Below, the elastic constant C11, minimum optical phonon frequency and elastic constant C12 are listed for 14 crystals of space group R3m. These values were obtained from calculations with SevenNet-0 in SevenNet.

```
crystal     C11 (GPa)  min. optical phonon at Γ (cm⁻¹)  C12 (GPa)
Si6GeSnC6         260                               50         91
Ti4CrFe2Pt        243                               65        187
Co2CuAg           239                               49        146
Cu3AgPt           234                               44        135
ZrHfGe2O6         187                               71        100
LaLuCO            168                               77         84
Hf2PC             156                               63         94
Al3In5P8          110                               30         47
Zn3CdHgS5          92                               25         45
GaIn4AsP4          90                               31         38
MgZnCd2S4          86                               38         41
In7Sb2P5           68                               15         31
Si2Sn2C            66                               32         47
GeSn3TeS7          54                               44         21
```

Where the minimum optical phonon frequency is higher, the elastic constant C12 is mostly higher too. Against this tendency, LaLuCO has a higher minimum optical phonon frequency than Co2CuAg (77 cm⁻¹ against 49 cm⁻¹) and still a lower elastic constant C12 (84 GPa against 146 GPa).

The tendency is also broken by GeSn3TeS7 and Al3In5P8. Although a higher minimum optical phonon frequency is found for GeSn3TeS7 (44 cm⁻¹, compared with 30 cm⁻¹ for Al3In5P8), its elastic constant C12, 21 GPa, is lower than the 47 GPa of Al3In5P8. The 3 crystals that contain indium have a mean minimum optical phonon frequency of 25 cm⁻¹, and the others one of 51 cm⁻¹. The minimum optical phonon frequency is highest for LaLuCO (77 cm⁻¹) and lowest for In7Sb2P5 (15 cm⁻¹).